# Computed volume per atom and density for a set of crystals of space group Pm-3

Listed below are the volume per atom and density of 9 crystals of space group Pm-3, each computed at the LAK level with VASP.

| crystal | volume per atom (Å³) | density (g/cm³) |
|---|---|---|
| Cr6HgGe | 13.2 | 9.2 |
| V6GaSi | 13.6 | 6.1 |
| Nb6AlSn | 18.8 | 7.8 |
| Ti7Ir | 17.0 | 6.4 |
| IrW7 | 16.3 | 18.8 |
| V6SiGe | 13.5 | 6.2 |
| IrMo7 | 16.2 | 11.1 |
| Cr6CdGe | 13.1 | 7.9 |
| Ta7Ir | 18.3 | 16.5 |

With 18.8 Å³, Nb6AlSn showed the largest volume per atom of all entries. At the other end, the volume per atom of Cr6CdGe was 13.1 Å³. The data gave no indication that the density and the volume per atom were related. The relation used was density = 1.6605 × (mean atomic mass in u) / (volume per atom in Å³), with the density in g/cm³. Although the density of Nb6AlSn (7.8 g/cm³) was close to that of Cr6CdGe (7.9 g/cm³), the volume per atom differed markedly, at 18.8 Å³ against 13.1 Å³. A mean volume per atom of 13.3 Å³ was found for the 3 crystals that contain germanium, against 16.7 Å³ for the others.